With WC in SIESTA 5.4.2, we calculate the density of states near the Fermi level and maximum atomic spin moment of 14 point defects in crystals that contain cobalt and list them below. The structures come from an earlier relaxation with PBEsol.

<table>
<tr><th>crystal</th><th>crystal structure</th><th>defect</th><th>DOS within 0.4 eV of the Fermi level (states/eV per atom)</th><th>max. spin moment of an atom (μB)</th></tr>
<tr><td>CoWSi4</td><td>P4/mmm</td><td>Co interstitial, cell of 25 atoms</td><td>0.4</td><td>0.000</td></tr>
<tr><td>CoPtO2</td><td>R-3m</td><td>Ag-doped, cell of 28 atoms</td><td>0.4</td><td>0.434</td></tr>
<tr><td>Ti5In2CoN2</td><td>I4/mmm</td><td>5% Zr</td><td>0.9</td><td>0.742</td></tr>
<tr><td>CoCu5</td><td>R-3m</td><td>Cu-on-Co antisite, cell of 24 atoms</td><td>0.7</td><td>1.473</td></tr>
<tr><td>CoNiCu</td><td>P3m1</td><td>25% Li</td><td>1.0</td><td>1.570</td></tr>
<tr><td>Co4Cu3</td><td>P3m1</td><td>12.5% Ni</td><td>0.8</td><td>1.593</td></tr>
<tr><td>Co5Cu</td><td>P-62m</td><td>25% Ni</td><td>0.9</td><td>1.596</td></tr>
<tr><td>Co5Pd</td><td>Cm</td><td>Co vacancy (site 4 of 5), cell of 35 atoms</td><td>1.0</td><td>1.771</td></tr>
<tr><td>CoNiPt</td><td>I4mm</td><td>Pt-on-Ni antisite, cell of 27 atoms</td><td>1.1</td><td>1.833</td></tr>
<tr><td>Sr2Co2O5</td><td>P4/mmm</td><td>10% N</td><td>0.6</td><td>2.018</td></tr>
<tr><td>CsCoCl3</td><td>P6_3/mmc</td><td>Ag-doped, cell of 30 atoms</td><td>0.7</td><td>2.520</td></tr>
<tr><td>Fe4CoNiPt2</td><td>Amm2</td><td>12.5% Ga</td><td>1.0</td><td>2.677</td></tr>
<tr><td>Fe2Co3Cu3</td><td>P-4m2</td><td>8.33% Ni</td><td>0.8</td><td>2.678</td></tr>
<tr><td>FeCoNiPd</td><td>Pmmm</td><td>25% Cu</td><td>0.7</td><td>2.980</td></tr>
</table>

The maximum atomic spin moment does not follow the density of states near the Fermi level in any clear way across these crystals. If we take the 3 crystals that contain iron, their maximum atomic spin moment averages 2.778 μB. The rest average 1.414 μB.